The table lists the ionisation energy and band gap of 6 films with (001) faces that contain sulfur, calculated with r2SCAN in VASP 6.6.1. Structural relaxation had been performed beforehand with PBE.

| crystal | crystal structure | film | ionisation energy (eV) | band gap (eV) |
|---|---|---|---|---|
| MgS(001) | rock salt | 7.8 Å | 5.84 | 3.391 |
| Si5S2O8(001) | – | 9 Å, S at the surface | 7.38 | 3.329 |
| Ge5S2O8(001) | – | 9 Å, S at the surface | 7.24 | 1.889 |
| KSbS2(001) | C2/c | 14.8 Å | 4.93 | 1.645 |
| PbS(001) | rock salt | 9.0 Å | 4.65 | 1.259 |
| PtSiS(001) | P2_13 | 11.7 Å | 5.67 | 0.729 |

The data showed a general tendency for the band gap to be larger where the ionisation energy was higher. The comparison of Si5S2O8(001) with MgS(001) ran counter to this: an ionisation energy of 7.38 eV against 5.84 eV came with a band gap of 3.329 eV against 3.391 eV, so the band gap of Si5S2O8(001) was smaller. Of the crystals listed, Si5S2O8(001) had the highest ionisation energy (7.38 eV) and PbS(001) the lowest (4.65 eV).